## Screening of films with (11-20) faces by surface energy and work function

For this screening we calculated the surface energy and work function of 11 films with (11-20) faces using PBEsol as implemented in Quantum ESPRESSO, and the results are collected in the table.

| crystal | crystal structure | film | surface energy (J/m²) | work function (eV) |
|---|---|---|---|---|
| Pt2Te2SeS(11-20) | P3m1 | 5.8 Å | 0.870 | 5.128 |
| NiS(11-20) | NiAs type | 6.8 Å | 0.510 | 5.013 |
| HgP2(11-20) | P6_3/mmc | 9.9 Å | 0.626 | 4.991 |
| CoRh(11-20) | WC type | 3.9 Å | 2.731 | 4.557 |
| Sb(11-20) | R-3m | 17.3 Å | 0.535 | 4.382 |
| AlAg(11-20) | WC type | 7.3 Å | 1.028 | 4.235 |
| CdAg(11-20) | WC type | 9.0 Å | 0.882 | 4.166 |
| SrAlGeH(11-20) | P3m1 | 6.4 Å | 1.028 | 4.061 |
| TaCu(11-20) | R-3m | 9.7 Å | 2.158 | 3.850 |
| HfWC(11-20) | P3m1 | 7.7 Å | 3.227 | 3.549 |
| LaCuGe(11-20) | P6_3/mmc | 8.6 Å | 1.406 | 3.466 |

The work function spans from 3.466 eV for LaCuGe(11-20) up to 5.128 eV for Pt2Te2SeS(11-20). Sorting the table by surface energy shows that the work function mostly goes the other way, so a higher surface energy tends to go with a smaller work function. Compare CoRh(11-20) with SrAlGeH(11-20): the surface energy is higher for CoRh(11-20) (2.731 J/m² against 1.028 J/m²), while the work function is larger (4.557 eV against 4.061 eV).